Computed volume per atom and density of states near the Fermi level of crystals that contain sulfur

Below are the volume per atom and density of states near the Fermi level of 9 crystals that contain sulfur. None of these numbers are measured. They come from LDA calculations done in SIESTA 5.4.2.

| crystal | volume per atom (Å³) | DOS within 0.2 eV of the Fermi level (states/eV per atom) |
|---|---|---|
| Cd2Ge2TeS3 (Pmmm) | 20.95 | 0.12 |
| TaNbH2S6 (R3) | 15.54 | 0.25 |
| WS3 (Cmcm) | 25.17 | 0.36 |
| ReWTe2S2 (P-6m2) | 19.77 | 0.37 |
| Ga4Te3S3 (Immm) | 21.50 | 0.40 |
| SbS (NiAs type) | 21.80 | 0.43 |
| NbSO (Cmmm) | 14.94 | 0.53 |
| SnTeS (R3m) | 25.13 | 0.62 |
| NbSeS (R3m) | 19.61 | 0.91 |

Comparing the density of states near the Fermi level with the volume per atom across the table, no obvious trend shows up. Looking at the volume per atom, the range runs from 14.94 Å³ for NbSO up to 25.17 Å³ for WS3.